**Calculated elastic constant C44, elastic constant C33 and density for crystals of space group R3m that contain cobalt**

Calculations with PET-OMat-S in UPET 0.3.1 give the elastic constant C44, elastic constant C33 and density shown here. The set holds 10 crystals of space group R3m that contain cobalt. One column is different. The mean atomic mass comes from the formula, not from the calculations.

```
crystal        C44 (GPa)  C33 (GPa)  mean atomic mass (u)  density (g/cm³)
LiFe3Co3SiGe3         56      296.1                 54.30             7.32
CoRu3Mo3              86      423.6                 92.86            10.82
TiCoRu3Si10           87      278.6                 46.06             5.09
CoCu2Pt2              55      301.1                115.24            14.24
Mn2CoAgSb2            36      134.5                 86.70             7.48
CoNiPdIrSi8           43      200.5                 53.41             6.15
Zr2Co2SbAs            86      226.4                 82.83             7.74
Co2Cu2Ag              40      234.3                 70.57             9.19
Ti2Al3Co3             15      201.5                 44.18             5.12
Co3NiRu               92      370.5                 67.31             9.62
```

The highest elastic constant C44 belongs to Co3NiRu (92 GPa). The lowest elastic constant C44 belongs to Ti2Al3Co3 (15 GPa). As a rule, a higher elastic constant C44 goes with a higher elastic constant C33. Some crystals may not follow it. One exception is Zr2Co2SbAs compared with CoCu2Pt2. The elastic constant C44 of Zr2Co2SbAs is higher (86 GPa against 55 GPa). Its elastic constant C33, 226.4 GPa, is still lower than the 301.1 GPa of CoCu2Pt2.